Crystals of two elements: Fermi velocity and density of states near the Fermi level

The Fermi velocity and density of states near the Fermi level given here for 17 crystals of two elements are computed values. They come from PBE calculations carried out with PySCF. Unlike the other columns, the mean atomic mass is not computed. It is fixed by the composition.

| crystal | structure | mean Fermi velocity (×10⁵ m/s) | DOS within 0.2 eV of the Fermi level (states/eV per atom) | mean atomic mass (u) |
|---|---|---|---|---|
| ScAl3 | Cu3Au type | 7.0 | 0.3 | 31.5 |
| BAs | rock salt | 12.3 | 0.4 | 42.9 |
| AlAs | rock salt | 7.5 | 0.4 | 51.0 |
| MoN | WC type | 6.1 | 0.6 | 55.0 |
| Si2Sn | I4/mmm | 11.8 | 0.5 | 58.3 |
| FeCu3 | P4/mmm | 4.6 | 0.6 | 61.6 |
| Fe3Sn | Fm-3m | 3.2 | 0.9 | 71.6 |
| VRu | CsCl type | 2.9 | 1.6 | 76.0 |
| NbRu | P4/mmm | 4.6 | 1.2 | 97.0 |
| HfNb3 | P4/mmm | 4.2 | 1.5 | 114.3 |
| TaGa | Cmmm | 5.6 | 0.4 | 125.3 |
| GaBi | NiAs type | 9.8 | 0.6 | 139.4 |
| NbIr | P4/mmm | 6.1 | 0.8 | 142.6 |
| ErSb | rock salt | 0.6 | 4.1 | 144.5 |
| TaW | CsCl type | 6.8 | 0.7 | 182.4 |
| PbBi | R-3m | 11.7 | 0.5 | 208.1 |
| PbBi | CsCl type | 11.2 | 0.6 | 208.1 |

Of all crystals listed, BAs has the highest Fermi velocity (12.3 ×10⁵ m/s). ErSb has the lowest Fermi velocity (0.6 ×10⁵ m/s). Crystals with a higher Fermi velocity tend to have a lower density of states near the Fermi level. The trend is not strict. GaBi and TaGa run against this trend. GaBi has the higher Fermi velocity (9.8 ×10⁵ m/s against 5.6 ×10⁵ m/s). Yet its density of states near the Fermi level is higher, at 0.6 states/eV per atom against 0.4 states/eV per atom. Another exception is found for Si2Sn and ScAl3. The Fermi velocity of Si2Sn is higher, at 11.8 ×10⁵ m/s compared with 7.0 ×10⁵ m/s for ScAl3. Yet the density of states near the Fermi level of Si2Sn is higher, at 0.5 states/eV per atom compared with 0.3 states/eV per atom. The mean Fermi velocity is 10.9 ×10⁵ m/s for the 3 crystals that contain bismuth. It is 6.0 ×10⁵ m/s for all other crystals listed.